### Calculated minimum direct gaps, crystals of two elements

This table holds minimum direct gaps of 9 crystals of two elements. None of it is measured. I calculated everything with PBEsol in Quantum ESPRESSO. All structures had been relaxed with r2SCAN first. The mean atomic mass follows from the formula alone.

```
crystal     structure  minimum direct gap (eV)  mean atomic mass (u)
CdF2         fluorite                      3.4                  50.1
B6Sb             R-3m                      2.3                  26.7
AlP          wurtzite                      2.3                  29.0
K2Te     antifluorite                      2.1                  68.6
AlSb      zinc blende                      1.4                  74.4
InBr             Cmcm                      1.2                  97.4
InI              Cmcm                      1.2                 120.9
HfC            P6_3mc                      0.8                  95.3
InP          wurtzite                      0.6                  72.9
```

CdF2 has the largest minimum direct gap in the table, 3.4 eV. InP has the smallest, 0.6 eV. Where the mean atomic mass is higher, the minimum direct gap is mostly smaller. InBr and InP go against this. InBr has the higher mean atomic mass (97.4 u against 72.9 u), yet its minimum direct gap is larger: 1.2 eV against 0.6 eV.